Calculated values of band gaps across crystals with the rock-salt structure

Below we give the band gaps for 10 crystals with the rock-salt structure, as calculated with PBE0@PBE in GPAW. Before computing these values, we optimize the structures with PBEsol. We derive the mean atomic mass from each formula, independently of the calculations.

```
crystal  band gap (eV)  mean atomic mass (u)
LiF              12.32                    13
NaF               9.27                    21
CaO               6.36                    28
KF                9.20                    29
ZnO               3.45                    41
NaBr              6.11                    51
SrO               5.76                    52
RbF               8.59                    52
LiI               6.01                    67
AgI               2.24                   117
```

The mean atomic mass and the band gap run in opposite directions: where the mean atomic mass is higher, the band gap is usually smaller. The trend does not hold for RbF and ZnO. Although the mean atomic mass of RbF is higher (52 u against 41 u), its band gap is larger (8.59 eV against 3.45 eV). With 12.32 eV, LiF reaches the largest band gap of the set. AgI marks the other end with 2.24 eV.